Here we look at 9 crystals of space group P-4m2 that contain sulfur. Their volume per atom and density were calculated in MACE 0.3.16 with MACE-MPA-0+D3(BJ), and the table below shows the results. Unlike the other columns, the mean atomic mass was not calculated but simply follows from the formula of each crystal.

| crystal | volume per atom (Å³) | mean atomic mass (u) | density (g/cm³) |
|---|---|---|---|
| LiGaS2 | 18.974 | 35.20 | 3.08 |
| LiAlS2 | 19.160 | 24.51 | 2.12 |
| Zn2SeS | 21.099 | 60.45 | 4.76 |
| In2CuAgS4 | 22.675 | 66.16 | 4.85 |
| Bi2SBr2O | 23.445 | 104.30 | 7.39 |
| Zn2TeS | 23.819 | 72.60 | 5.06 |
| Mg2SeS | 24.344 | 39.91 | 2.72 |
| CdHgS2 | 25.704 | 94.28 | 6.09 |
| Cd2TeS | 29.774 | 96.12 | 5.36 |

As a rule, though not without exceptions, the crystals whose mean atomic mass is higher are also those whose density is higher. Contrary to this tendency, Mg2SeS has a higher mean atomic mass than LiGaS2 (39.91 u against 35.20 u), while its density is lower (2.72 g/cm³ against 3.08 g/cm³). Although the atoms of Mg2SeS are heavier, it is the less dense of the two, because they take up more room: 24.344 Å³ per atom against 18.974 Å³ for LiGaS2. Since density is the mean atomic mass divided by the volume per atom, this larger volume accounts for the result. As for the density, the two ends of the range are marked by Bi2SBr2O with 7.39 g/cm³ and by LiAlS2 with 2.12 g/cm³.